Crystals that contain potassium compared by maximum atomic spin moments

For 13 crystals that contain potassium, the maximum atomic spin moments were calculated with r2SCAN in VASP 6.6.1, and the results are collected below. The geometries were taken from an earlier relaxation with PBE+U, a method different from the one used here. Unlike the other columns, the mean atomic mass is not calculated but taken from the chemical formula.

| crystal | structure | mean atomic mass (u) | max. spin moment of an atom (μB) |
|---|---|---|---|
| K3Mn2SbO6 | C2/m | 37.08 | 4.53 |
| Rb2K2Mn3O5 | P-1 | 41.16 | 4.39 |
| Rb4K2Fe2O5 | C2/m | 47.06 | 3.48 |
| Cs2KCo2F9 | P6_3/mmc | 42.41 | 3.19 |
| K2Mn8O17 | C2/m | 29.25 | 3.01 |
| K4Cr2NiO6 | C2/m | 31.93 | 2.77 |
| KVCoF6 | C2/c | 29.22 | 2.76 |
| K2Co3SnF12 | R-3m | 33.43 | 2.75 |
| K4Cr2O5 | C2/c | 30.94 | 2.62 |
| K3CrF7 | P4/mbm | 27.48 | 1.95 |
| KNiAs3O9 | P-6c2 | 33.32 | 1.72 |
| KNiCuO2 | Cmcm | 38.67 | 1.10 |
| KBa2V2O7 | I4mm | 43.97 | 0.62 |

- The maximum atomic spin moment ranges from 0.62 μB for KBa2V2O7 up to 4.53 μB for K3Mn2SbO6.
- In this table, the maximum atomic spin moment and the mean atomic mass show no clear relation to each other.
- Among the crystals, 3 contain manganese. Their maximum atomic spin moment averages 3.98 μB, while that of the others averages 2.30 μB.